Calculations with PBEsol in GPAW 26.7.0 supplied the maximum atomic spin moments shown for the 15 crystals of four elements in this table. The mean atomic mass needs no calculation of this kind, since it is fixed by the formula of each crystal.

```
crystal      structure  max. spin moment of an atom (μB)  mean atomic mass (u)
Mn4FeCuO8        F-43m                             3.222                  33.4
Ti2VWO8             Cm                             1.642                  38.2
Ti2Nb3CrN6        P3m1                             2.096                  42.5
Zr2TiTaO8         C2/m                             0.563                  44.9
HfTi2VS8          P2/m                             0.784                  48.5
Ba2MnMoO6       P4/mmm                             3.226                  52.2
Sr3FeIrO6         R-3c                             3.749                  55.2
BaFe2PbO6       P4/mmm                             2.888                  55.2
Fe3Co4Ni4Pt       Pmm2                             2.742                  69.4
V2SnPbH2          Pmm2                             0.944                  71.6
HfCo5NiGe6        Cmm2                             0.000                  74.4
CoNiRhRu            Pc                             1.751                  80.4
MnWSeS            P3m1                             3.047                  87.5
Cs2HfTiBr6       P-3m1                             1.032                  97.2
Co2Pt2SiGe       P-6m2                             0.757                 101.5
```

- No crystal here exceeds Sr3FeIrO6 in maximum atomic spin moment, and none falls below HfCo5NiGe6, whose value of 0.000 μB compares with 3.749 μB for Sr3FeIrO6.
- The maximum atomic spin moment and the mean atomic mass show no clear relation in this table.
- A mean maximum atomic spin moment of 3.150 μB is found for the 4 crystals that contain iron, compared with 1.440 μB for all other entries.